Results for the maximum shift of a host atom and density of states near the Fermi level of point defects in crystals that contain nickel

The table lists the maximum shift of a host atom and density of states near the Fermi level of 14 point defects in crystals that contain nickel, calculated with PBE in the unnamed plane-wave code.

| crystal | crystal structure | defect | max. shift of a host atom (Å) | DOS within 0.4 eV of the Fermi level (states/eV per atom) |
|---|---|---|---|---|
| CoNi3Si8 | R-3m | Ni vacancy (site 1 of 2), cell of 35 atoms | 0.152 | 0.265 |
| Ni2Pd2Si3Ge | Pm | Ge interstitial, cell of 33 atoms | 2.261 | 0.339 |
| Ni4Si3Ge | Pm | C interstitial, cell of 33 atoms | 0.228 | 0.343 |
| Ni2PdPtSi4 | Pm | Si-on-Pt antisite, cell of 32 atoms | 0.205 | 0.351 |
| Ni3PtSi2Ge2 | Pm | Si-on-Ni antisite (site 1 of 3), cell of 32 atoms | 0.237 | 0.359 |
| Ti2CoNiSi8 | Cmmm | Ni interstitial, cell of 25 atoms | 0.089 | 0.365 |
| Ni2Si | antifluorite | Si vacancy, cell of 23 atoms | 0.062 | 0.439 |
| AlNi | R-3m | Ni-on-Al antisite, cell of 32 atoms | 0.096 | 0.571 |
| NiSb | NiAs type | Sb vacancy, cell of 47 atoms | 0.105 | 0.621 |
| Ni7Sn4 | P-6m2 | Sn vacancy (8-fold site), cell of 32 atoms | 0.132 | 0.661 |
| NiS | NiAs type | S-on-Ni antisite, cell of 36 atoms | 0.094 | 0.744 |
| TiAlNi2 | Heusler | Ti vacancy, cell of 31 atoms | 0.045 | 0.798 |
| Fe4Co3Ni | Im-3m | Fe-on-Ni antisite, cell of 32 atoms | 0.020 | 0.818 |
| Ti4CrFe2Ni | R3m | Cr-on-Ni antisite, cell of 32 atoms | 0.012 | 0.873 |

A higher density of states near the Fermi level was, as a rule, accompanied by a smaller maximum shift of a host atom. One deviation concerned the Sn vacancy in Ni7Sn4 and the Ni interstitial in Ti2CoNiSi8. Although the Sn vacancy in Ni7Sn4 had the higher density of states near the Fermi level, with 0.661 states/eV per atom against 0.365 states/eV per atom, its maximum shift of a host atom (0.132 Å) was larger than that of the Ni interstitial in Ti2CoNiSi8 (0.089 Å). The trend was likewise not followed by the Si-on-Ni antisite in Ni3PtSi2Ge2 relative to the Ni vacancy in CoNi3Si8. The density of states near the Fermi level was 0.359 states/eV per atom for the Si-on-Ni antisite in Ni3PtSi2Ge2 and 0.265 states/eV per atom for the Ni vacancy in CoNi3Si8, while the maximum shift of a host atom was 0.237 Å for the Si-on-Ni antisite in Ni3PtSi2Ge2 and 0.152 Å for the Ni vacancy in CoNi3Si8, so a higher density of states near the Fermi level was paired with a maximum shift of a host atom that was larger. For the 7 crystals that contain silicon, the mean density of states near the Fermi level came to 0.352 states/eV per atom. For the remaining crystals it came to 0.727 states/eV per atom.